This table summarizes calculated values of distance to the site's neighbours, density of states near the Fermi level and change in volume per atom for 6 point defects in crystals that contain aluminium. Each value comes from PBE, as implemented in the unnamed plane-wave code.

```
crystal     crystal structure                                                               defect  mean distance to neighbours (Å)  DOS within 0.4 eV of the Fermi level (states/eV per atom)  change in volume (%)
Al2PN                    C222   O-doped, +0.8% biaxial strain in the (110) plane, cell of 32 atoms                             2.07                                                      0.077                -2.680
ZrHfAl4C5                 R3m                                           Sn-doped, cell of 33 atoms                             2.15                                                      0.101                 1.989
Al2NiRu               Heusler                                           Au-doped, cell of 32 atoms                             2.66                                                      0.412                 1.841
Al3In                    R-3m  Pb-doped, −1.5% biaxial strain in the (111) plane, cell of 36 atoms                             3.08                                                      0.438                 0.825
TiAl2                    Cmmm                                           Mo-doped, cell of 36 atoms                             2.83                                                      0.495                -0.500
TiAl2CoPt2               Amm2                                           Ta-doped, cell of 36 atoms                             2.79                                                      0.677                 0.541
```

Within this table, the density of states near the Fermi level and the change in volume per atom show no clear relation to each other. Among these crystals, Sn-doped ZrHfAl4C5 has the largest change in volume per atom, at 1.989 %, while O-doped Al2PN has the smallest, at -2.680 %.